Below are 11 crystals of space group Pm-3m with their density and volume per atom. All values are calculated, with PBEsol in VASP 6.6.1.

| crystal | density (g/cm³) | volume per atom (Å³) |
|---|---|---|
| K | 0.85 | 76.5 |
| Rb | 1.51 | 94.1 |
| KSi6 | 1.72 | 28.7 |
| Sc | 2.99 | 24.9 |
| YB6 | 3.77 | 9.7 |
| Te | 6.78 | 31.2 |
| Cr | 6.97 | 12.4 |
| Mo | 9.35 | 17.0 |
| NbRu3C | 10.52 | 12.9 |
| Pd | 10.53 | 16.8 |
| W3N4 | 13.75 | 10.5 |

In this table the largest volume per atom belongs to Rb, with 94.1 Å³, and the smallest volume per atom to YB6, with 9.7 Å³. The volume per atom and the density tend to move in opposite directions, with some exceptions. One deviation concerns Pd and YB6: with 16.8 Å³ against 9.7 Å³, Pd has the larger volume per atom, yet its density, 10.53 g/cm³, is higher than the 3.77 g/cm³ of YB6. The higher density of Pd comes from the heavier atoms: a mean atomic mass of 106 u for Pd against 22 u for YB6. This more than makes up for the larger volume per atom of Pd. I find another exception in Te versus Sc. The volume per atom is larger for Te, 31.2 Å³ against 24.9 Å³, but the density of Te (6.78 g/cm³) is higher than that of Sc (2.99 g/cm³). Because the atoms of Te weigh 128 u on average and those of Sc weigh 45 u, Te ends up denser, even with more volume per atom.